Here we compare density of states near the Fermi level and volume per atom for 14 crystals that contain zirconium. The values come from calculations with PBE, run in VASP. The formula fixes the mean atomic mass. It is not an output of the calculations.

| crystal | mean atomic mass (u) | DOS within 0.2 eV of the Fermi level (states/eV per atom) | volume per atom (Å³) |
|---|---|---|---|
| Zr2TiPdSi4 (Pm) | 56 | 0.58 | 16.8 |
| ZrNbO4 (P-4m2) | 41 | 0.65 | 11.1 |
| ZrNi (Cmcm) | 75 | 0.72 | 16.8 |
| ZrVW (Imma) | 109 | 1.20 | 17.6 |
| ZrInNiAu (P4mm) | 115 | 0.44 | 18.6 |
| Zr2CuPt (P4/mmm) | 110 | 0.97 | 18.2 |
| Zr2NbO6 (I4/mmm) | 41 | 0.55 | 11.0 |
| Zr2Nb2MoC5 (R-3m) | 52 | 0.34 | 11.7 |
| ZrPbSbN (P3m1) | 109 | 0.45 | 24.3 |
| ZrHfWN3 (P3m1) | 83 | 0.44 | 11.3 |
| ZrNiSi2 (Pmn2_1) | 52 | 0.29 | 14.5 |
| BaZrSb6 (C2/m) | 120 | 0.31 | 32.4 |
| ZrTi2TaN4 (P4mm) | 53 | 0.42 | 10.6 |
| LaZrGa2Pb2 (Amm2) | 131 | 0.65 | 25.8 |

ZrVW has the highest density of states near the Fermi level in the table, at 1.20 states/eV per atom. ZrNiSi2 has the lowest density of states near the Fermi level, at 0.29 states/eV per atom. Knowing the density of states near the Fermi level of a crystal here does not help predict its mean atomic mass.